This table gives calculated mean nearest-neighbour distance, maximum zone-centre phonon frequency without LO shift and minimum optical phonon frequency for 12 crystals of four elements. The calculations used PET-OMat-S and were run in UPET.

```
crystal      structure  mean nearest-neighbour distance (Å)  max. phonon at Γ, no LO shift (cm⁻¹)  min. optical phonon at Γ (cm⁻¹)
Mg2ZnTeSe2       P-3m1                                 2.78                                 264.1                             30.0
In3Cu2Ag2Sn       Pmm2                                 2.73                                 167.3                             23.7
Cd4TeSeS2         P3m1                                 2.63                                 270.3                             26.3
Ni3Cu2AgBi2       Pmm2                                 2.62                                 219.8                             32.0
ZnCd2Hg2S5        Imm2                                 2.52                                 275.8                             24.4
ZnCdSeS            R3m                                 2.49                                 260.6                             48.2
Hf6CoNi3Si6         Cm                                 2.45                                 404.1                             68.7
TaAl5Si2C4       P-3m1                                 2.18                                 602.9                             34.8
CrFeBSb         Pmn2_1                                 2.18                                 613.9                             41.6
Sr2VGaN4          P4mm                                 2.06                                 866.9                           -217.6
Mn6Ga2CN        P4/mmm                                 2.04                                 710.6                            112.8
Ta2NbPO10           Pm                                 1.78                                1238.7                           -501.6
```

At 2.78 Å, Mg2ZnTeSe2 has the largest mean nearest-neighbour distance in the table, and Ta2NbPO10, at 1.78 Å, has the smallest. In most cases, a crystal with a larger mean nearest-neighbour distance than another has the lower maximum zone-centre phonon frequency without LO shift of the two. The tendency does not hold for Mg2ZnTeSe2 and Ni3Cu2AgBi2: Mg2ZnTeSe2 has the larger mean nearest-neighbour distance of the two, 2.78 Å against 2.62 Å, but its maximum zone-centre phonon frequency without LO shift, 264.1 cm⁻¹, is higher than that of Ni3Cu2AgBi2, 219.8 cm⁻¹.

Negative entries in the phonon frequency table represent imaginary frequencies. Such frequencies show that the structure is unstable in the form given. From calculations alone, it cannot be told whether all of these crystals can be made, and a number of them exist only on paper.